Calculated values of band gap, Young's modulus and maximum atomic spin moment are reported here for 6 crystals that contain lithium. All calculations used PBEsol as implemented in the unnamed plane-wave code.

\begin{tabular}{lrrrr}
\hline
crystal & structure & band gap (eV) & Young's modulus (GPa) & max. spin moment of an atom (μB) \\
\hline
Li4Ti3Nb & Im-3m & 0.000 & 60.0 & 0.154 \\
Li3CrS4 & P-43m & 0.000 & 13.8 & 0.875 \\
LiCuO2 & R-3m & 0.290 & 178.9 & 0.905 \\
LiCr3O8 & Pnnm & 0.410 & 101.0 & 2.082 \\
KLiMnCl6 & P312 & 1.683 & 18.2 & 2.762 \\
LiGd & CsCl type & 0.000 & 41.4 & 7.246 \\
\hline
\end{tabular}

The Young's modulus ranges from 13.8 GPa for Li3CrS4 to 178.9 GPa for LiCuO2. Sorting the entries by Young's modulus does not produce any clear trend in band gap.